### Results for crystals that contain nitrogen: elastic constant C12 and minimum optical phonon frequency

This table lists the elastic constant C12 and minimum optical phonon frequency of 10 crystals that contain nitrogen. All values were calculated with MACE-MPA-0+D3(BJ) in MACE 0.3.16.

```json
[
  {"crystal": "BN", "structure": "wurtzite", "C12 (GPa)": 215.7, "min. optical phonon at Γ (cm⁻¹)": 487},
  {"crystal": "Hf3Si3N8", "structure": "P-6", "C12 (GPa)": 167.0, "min. optical phonon at Γ (cm⁻¹)": -177},
  {"crystal": "LuAl2CNO", "structure": "R-3m", "C12 (GPa)": 129.3, "min. optical phonon at Γ (cm⁻¹)": 68},
  {"crystal": "YSc3AlN5", "structure": "R3m", "C12 (GPa)": 120.4, "min. optical phonon at Γ (cm⁻¹)": 118},
  {"crystal": "ZnGeN2", "structure": "R3m", "C12 (GPa)": 100.1, "min. optical phonon at Γ (cm⁻¹)": 113},
  {"crystal": "LiTaN2", "structure": "R-3m", "C12 (GPa)": 94.1, "min. optical phonon at Γ (cm⁻¹)": -190},
  {"crystal": "YSc4N5", "structure": "R-3m", "C12 (GPa)": 83.4, "min. optical phonon at Γ (cm⁻¹)": 118},
  {"crystal": "SiPbN2", "structure": "P3m1", "C12 (GPa)": 70.5, "min. optical phonon at Γ (cm⁻¹)": 109},
  {"crystal": "AlGaPN", "structure": "P3m1", "C12 (GPa)": 66.4, "min. optical phonon at Γ (cm⁻¹)": 114},
  {"crystal": "Cs2Zn3TeN2", "structure": "P6/mmm", "C12 (GPa)": 55.2, "min. optical phonon at Γ (cm⁻¹)": -52}
]
```

Of all crystals here, BN has the highest elastic constant C12: 215.7 GPa. Cs2Zn3TeN2 has the lowest elastic constant C12: 55.2 GPa. Knowing the minimum optical phonon frequency of a crystal in this table does not tell you much about its elastic constant C12. Look at the table of phonon frequencies. A negative value there stands for an imaginary frequency. An imaginary frequency means the structure is not stable in this form. One caution: whether all of these crystals can actually be made is not something these calculations show. Some exist only on paper.